## Table of shear modulus and band gap for crystals of space group Cm that contain arsenic

Here we look at 9 crystals of space group Cm that contain arsenic. The table shows their shear modulus and band gap. We calculated these values with PBEsol, using the unnamed code. With PBEsol, calculated band gaps usually come out smaller than measured values.

| crystal | shear modulus (GPa) | band gap (eV) |
|---|---|---|
| AlGa3Bi2As2 | 28.86 | 0.000 |
| AlGa4InAs6 | 38.94 | 0.459 |
| Al3Ga2InAsP5 | 42.58 | 1.343 |
| AlGa2InSb2AsP | 33.04 | 0.369 |
| AlGaInAs3 | 35.55 | 0.516 |
| GaIn2AsP2 | 34.65 | 0.390 |
| Ga3In3Sb5As | 25.07 | 0.000 |
| Al3Ga3AsP5 | 47.60 | 1.404 |
| Zn3Ga3SbAs2S3 | 36.35 | 0.512 |

Take the 4 crystals that contain phosphorus. Their band gap averages 0.876 eV. The other crystals average 0.297 eV. A pattern appears when we sort by band gap. As the band gap becomes larger, the shear modulus mostly becomes higher. Some crystals may break the pattern. Be careful with this trend. For AlGaInAs3, the band gap is 0.516 eV and the shear modulus is 35.55 GPa. For AlGa4InAs6, the band gap is 0.459 eV and the shear modulus is 38.94 GPa. Here the larger band gap comes with a shear modulus that is lower.